This entry lists 11 crystals that contain oxygen together with their net spin moments per atom, which I obtained from r2SCAN calculations in VASP 6.6.1. Before these calculations I relaxed the structures with PBEsol. The mean atomic mass is not a result of the calculations. It follows directly from the formula.

```
crystal,structure,mean atomic mass (u),net moment per atom (μB)
LaSc2FeO6,R3,38.1,0.500
MnCd2O4,I4/mmm,49.1,0.000
LiCr4BiO8,I-4m2,39.4,0.000
YCrO3,cubic perovskite,37.8,0.600
BaMn2SnO6,P4/mmm,46.2,0.600
Ga2Cu4O7,P6_3/mmc,38.9,0.307
Li2TiCoO4,P2/m,23.1,0.373
HfTiTa2O8,Immm,59.7,0.132
CuAs2O4,P4_2/mbc,39.6,0.143
DyAlO3,R-3c,47.5,1.000
HfMnO3,R3c,56.3,1.000
```

As far as I can tell, the net spin moment per atom and the mean atomic mass vary independently in this table.